The table lists 16 point defects in crystals that contain zinc together with their distance to the site's neighbours, substitution energy and change in volume per atom. All values were calculated with SevenNet-l3i5 in SevenNet.

```
crystal     crystal structure                      defect  mean distance to neighbours (Å)  substitution energy (eV)  change in volume (%)
Cu2ZnSnSe4                I-4  Ir-doped, cell of 40 atoms                           2.4094                      2.27                   0.6
Zn6SeS5                  P3m1   B-doped, cell of 36 atoms                           2.0031                      2.12                  −2.5
ZnTe              zinc blende   P-doped, cell of 32 atoms                           2.7224                      1.81                   0.2
MgZn2Cd2S5                R3m  Te-doped, cell of 40 atoms                           2.6714                      1.47                   2.0
Zn3CdSeS3                 R3m  Bi-doped, cell of 32 atoms                           2.7476                      1.43                   1.7
Mg4ZnO5                  R-3m  Ga-doped, cell of 40 atoms                           2.1611                      1.27                   1.1
ZnSnP2                  P-4m2  Si-doped, cell of 32 atoms                           2.5036                      1.13                   0.5
Zn2AlCuTe4              I-42m  Sn-doped, cell of 40 atoms                           2.8651                      0.95                   1.2
ZnCdSi2As4                I-4  Tl-doped, cell of 40 atoms                           2.7262                      0.57                   0.4
ZnIn4CdO8               F-43m  Sn-doped, cell of 28 atoms                           2.1381                      0.13                   0.4
ZnCdSe2                   R3m  In-doped, cell of 28 atoms                           2.6348                     −0.02                   0.0
YZn                 CsCl type  Al-doped, cell of 32 atoms                           3.1220                     −0.13                   0.2
Mg2ZnCdO4                P3m1   F-doped, cell of 32 atoms                           2.2970                     −0.56                   1.6
Zn4TeSe3                P-43m   S-doped, cell of 32 atoms                           2.3799                     −0.70                  −2.4
Zn4SO3                  P-43m   F-doped, cell of 32 atoms                           2.3133                     −0.92                   1.7
ZnPd6Pb                P4/mmm  Al-doped, cell of 32 atoms                           2.7666                     −1.51                  −1.9
```

The highest substitution energy in the table belongs to Ir-doped Cu2ZnSnSe4, at 2.27 eV. The lowest belongs to Al-doped ZnPd6Pb, at −1.51 eV. Sorting by the substitution energy does not put the change in volume per atom in any clear order. The two quantities appear unrelated here. The defects are neutral. Their energies are for atoms exchanged with the pure elements.